Listed here are 12 crystals that contain sulfur with their formation energy, volume per atom and band gap, calculated at the PBEsol level using GPAW 26.7.0. The mean atomic mass is fixed by the formula of each crystal and is therefore not a calculated result.

\begin{tabular}{lrrrr}
\hline
crystal & formation energy (eV/atom) & mean atomic mass (u) & volume per atom (Å³) & band gap (eV) \\
\hline
Al2HgS4 (I-4) & -0.857 & 54.7 & 22.2 & 2.185 \\
Ba4Se3S (Pm-3m) & -2.057 & 102.3 & 34.6 & 1.821 \\
GeS2 (P3\_221) & -0.267 & 45.6 & 22.5 & 1.657 \\
YAgS2 (P-42\_1m) & -1.395 & 65.2 & 20.9 & 1.216 \\
NaAlHg2S4 (I-42m) & -0.710 & 72.4 & 24.0 & 0.996 \\
Ti3P2S3 (P-62m) & -1.006 & 37.7 & 16.2 & 0.000 \\
KTa2AgS6 (Cmmm) & -0.733 & 70.1 & 20.5 & 0.000 \\
BaNbS3 (P6\_3/mmc) & -1.561 & 65.3 & 22.5 & 0.000 \\
TaCuS3 (Amm2) & -0.509 & 68.1 & 17.3 & 0.000 \\
NbS2 (rutile) & -0.975 & 52.3 & 19.7 & 0.000 \\
PdWS4 (Imma) & -0.350 & 69.8 & 19.3 & 0.000 \\
Ge4TeSe2S5 (Cm) & -0.186 & 61.4 & 20.8 & 0.000 \\
\hline
\end{tabular}

A larger volume per atom usually goes together with a larger band gap in this table. The tendency does not hold for NaAlHg2S4 and Al2HgS4. The volume per atom is 24.0 Å³ for NaAlHg2S4 and 22.2 Å³ for Al2HgS4, so it is larger for NaAlHg2S4, whereas the band gap of NaAlHg2S4 (0.996 eV) is smaller than that of Al2HgS4 (2.185 eV). Among these crystals, the volume per atom reaches its maximum of 34.6 Å³ for Ba4Se3S and its minimum of 16.2 Å³ for Ti3P2S3.

As is usual for PBEsol, the calculated band gaps are likely somewhat smaller than measured ones.